## Crystals of space group R3m and their calculated effective electron mass and formation energy

The table below lists the effective electron mass and formation energy of 11 crystals of space group R3m, all calculated with vdW-DF-C09 in SIESTA.

\begin{tabular}{lrr}
\hline
crystal & electron mass (mₑ) & formation energy (eV/atom) \\
\hline
Al7As3P4 & 0.34 & -0.5439 \\
GeBi2Te2Se2 & 0.14 & -0.2484 \\
SiGe4SnN8 & 0.26 & -0.2992 \\
Al5As2P3 & 0.33 & -0.5394 \\
Ga5As2P3 & 0.07 & -0.3453 \\
NaCNO & 0.61 & -1.0906 \\
InBiTeSe2 & 0.19 & -0.3814 \\
MgSn7O8 & 0.89 & -1.4984 \\
Mg4SnTeSe4 & 0.26 & -1.0885 \\
CdPbSeS & 0.21 & -0.6084 \\
Al2TeSe & 0.40 & -0.5129 \\
\hline
\end{tabular}

If the crystals are compared in pairs, the one with the larger effective electron mass mostly has the lower formation energy. The trend does not hold for Al2TeSe and Mg4SnTeSe4. With 0.40 mₑ, Al2TeSe has the larger effective electron mass (against 0.26 mₑ for Mg4SnTeSe4), but its formation energy is higher: −0.5129 eV/atom against −1.0885 eV/atom.

Not all of these crystals are necessarily possible to make, and calculations like these do not settle the matter. Some of them exist only on paper.